Summary of volume per atom and minimum direct gap for crystals of four elements

For 12 crystals of four elements, the volume per atom and minimum direct gap were calculated with LDA, using SIESTA 5.4.2. The results are given in the table below. No calculation was needed for the mean atomic mass, since it follows from the formula.

```
crystal	structure	volume per atom (Å³)	mean atomic mass (u)	minimum direct gap (eV)
GaBPN	P3m1	11.6	31.4	0.6
BaSrTi2O6	P4/mmm	11.9	41.7	1.9
Sr2ZnMoO6	Fm-3m	12.0	43.3	2.3
Mg2CdWO6	Imm2	14.5	44.1	1.8
BaCaZr2O6	I-42m	13.4	45.6	3.7
Mg2Sc2Te2S3	P-3m1	24.7	54.4	1.7
MgZn3Se2S2	Amm2	21.0	55.3	1.9
LiZr2BiS6	Pmm2	24.9	59.1	1.3
Ba2HfGeO6	P4/mmm	13.0	62.2	1.8
In2CuAgS4	I-4	21.8	66.2	0.2
Mg2GaAgSe4	Pmn2_1	25.1	67.8	1.4
ScGe2SbSe5	P3m1	23.0	78.5	0.6
```

At the upper end of the volume per atom values is Mg2GaAgSe4, with 25.1 Å³. At the lower end is GaBPN, with 11.6 Å³. In most cases, a larger volume per atom goes together with a higher mean atomic mass. One exception: Mg2Sc2Te2S3 has a larger volume per atom than Ba2HfGeO6 (24.7 Å³ against 13.0 Å³), while the mean atomic mass of Mg2Sc2Te2S3 is lower (54.4 u against 62.2 u). Taking the 5 crystals that contain oxygen as one group, their mean volume per atom is 13.0 Å³. The remaining crystals have a mean of 21.7 Å³.

With LDA, the calculated volumes are usually slightly too small. The densities are therefore slightly higher than measured.